## Crystals that contain arsenic with their computed minimum direct gap and effective hole mass

Here you will find 6 crystals that contain arsenic with their minimum direct gap and effective hole mass, each value calculated using LDA as implemented in GPAW 26.7.0. The crystal structures were relaxed beforehand with PBEsol, a different method from the one used for the values here.

```
crystal             minimum direct gap (eV)  hole mass (mₑ)
Ga3AlAs4 (P3m1)                       0.550            0.11
Ga3As2P (Pmm2)                        0.735            0.11
AlGa2AsP2 (I-4m2)                     1.307            0.20
Al2InAsP2 (P3m1)                      1.515            0.24
Cs2AgAsCl6 (Fm-3m)                    2.183            0.36
Al3AsP2 (P3m1)                        2.287            0.30
```

There is a general tendency for a larger minimum direct gap to go with a larger effective hole mass. Do not expect it to hold for every pair. Compare Al3AsP2 with Cs2AgAsCl6. The minimum direct gap is 2.287 eV for Al3AsP2 and 2.183 eV for Cs2AgAsCl6, so Al3AsP2 has the larger minimum direct gap. Even so, its effective hole mass is smaller: 0.30 mₑ against 0.36 mₑ. Averaged over the 3 crystals that contain gallium, the effective hole mass is 0.14 mₑ, compared with 0.30 mₑ for the rest. These results do not show that every listed crystal can be made. Several may exist only on paper.